So what we're looking at is c-axis Drude plasma energy and c-axis product of resistivity and mean free path for 17 crystals of two elements, all calculated with LDA in SIESTA.

```
crystal            c-axis Drude plasma energy (eV)  c-axis product of resistivity and mean free path (×10⁻¹⁶ Ω m²)
TiSe2 (CdI2 type)                              2.4                                                            44.8
MoSi2 (I4/mmm)                                 2.8                                                            40.8
PtSe2 (CdI2 type)                              2.9                                                            27.7
CuPt (R-3m)                                    5.2                                                            14.2
PdTe2 (CdI2 type)                              5.6                                                            13.1
AuPd (P4/mmm)                                  6.3                                                            11.6
Al2Cu (CdI2 type)                              6.3                                                            12.7
CuPt2 (CdI2 type)                              6.5                                                             7.1
AuRh (P4/mmm)                                  6.5                                                             5.2
IrW (P4/mmm)                                   7.0                                                             9.4
PdPt (P4/mmm)                                  7.6                                                             4.3
AgPb (P4/mmm)                                  8.0                                                            10.2
RuRe (WC type)                                 8.2                                                             4.9
AgAu (P4/mmm)                                  8.6                                                             9.6
PtIr (R-3m)                                    9.2                                                             3.8
Pt2Si (I4/mmm)                                 9.3                                                             6.2
RhIr (R-3m)                                    9.8                                                             3.7
```

If you sort by c-axis product of resistivity and mean free path, the c-axis Drude plasma energy mostly goes down, so a larger c-axis product of resistivity and mean free path tends to come with a lower c-axis Drude plasma energy. Not every crystal fits, though. AgAu has a c-axis product of resistivity and mean free path of 9.6 ×10⁻¹⁶ Ω m² against 5.2 ×10⁻¹⁶ Ω m² for AuRh, but its c-axis Drude plasma energy, at 8.6 eV, is higher than the 6.5 eV of AuRh. Another case of the same kind is AgPb next to CuPt2. Here AgPb sits at 10.2 ×10⁻¹⁶ Ω m² in c-axis product of resistivity and mean free path and CuPt2 at 7.1 ×10⁻¹⁶ Ω m², so AgPb is the one whose c-axis product of resistivity and mean free path is larger. Even so, AgPb has a c-axis Drude plasma energy of 8.0 eV, which is higher than the 6.5 eV of CuPt2. For the c-axis Drude plasma energy, the 3 crystals that contain iridium give a mean of 8.7 eV, and all the others a mean of 6.2 eV. For c-axis Drude plasma energy, the two ends are RhIr at 9.8 eV and TiSe2 at 2.4 eV.